# Sheets that contain germanium: calculated band gap and energy above the bulk

The table below collects the band gap and energy above the bulk of 9 sheets that contain germanium, all of which were calculated at the rev-vdW-DF2 level with VASP 6.6.1.

| crystal | form | band gap (eV) | energy above the bulk (J/m²) |
|---|---|---|---|
| VInGeC | single layer | 0.000 | 0.51 |
| GePbTeC | 2 layers | 0.000 | 0.53 |
| GeSnSe2S2 | 2 layers | 0.158 | 0.31 |
| GeTeSe | 2 layers | 0.000 | 0.43 |
| GeSnTeS | 3 layers | 0.000 | 0.54 |
| Ge2BiSbSe5 | single layer | 0.642 | 0.33 |
| TlGeF3 | single layer | 4.339 | 0.23 |
| Ge2Sb4Te7Se | single layer | 0.492 | 0.40 |
| CdGeSe2 | single layer | 0.261 | 0.34 |

The highest energy above the bulk in the set belongs to GeSnTeS (0.54 J/m²), and the lowest to TlGeF3 (0.23 J/m²). The data suggest that the energy above the bulk is generally lower in crystals whose band gap is larger. One pair that goes against it is Ge2Sb4Te7Se and GeSnSe2S2. Although Ge2Sb4Te7Se has the larger band gap, 0.492 eV compared with 0.158 eV, its energy above the bulk of 0.40 J/m² is higher than the 0.31 J/m² of GeSnSe2S2. The 4 crystals that contain tellurium have a mean energy above the bulk of 0.48 J/m², compared with 0.34 J/m² for the remainder.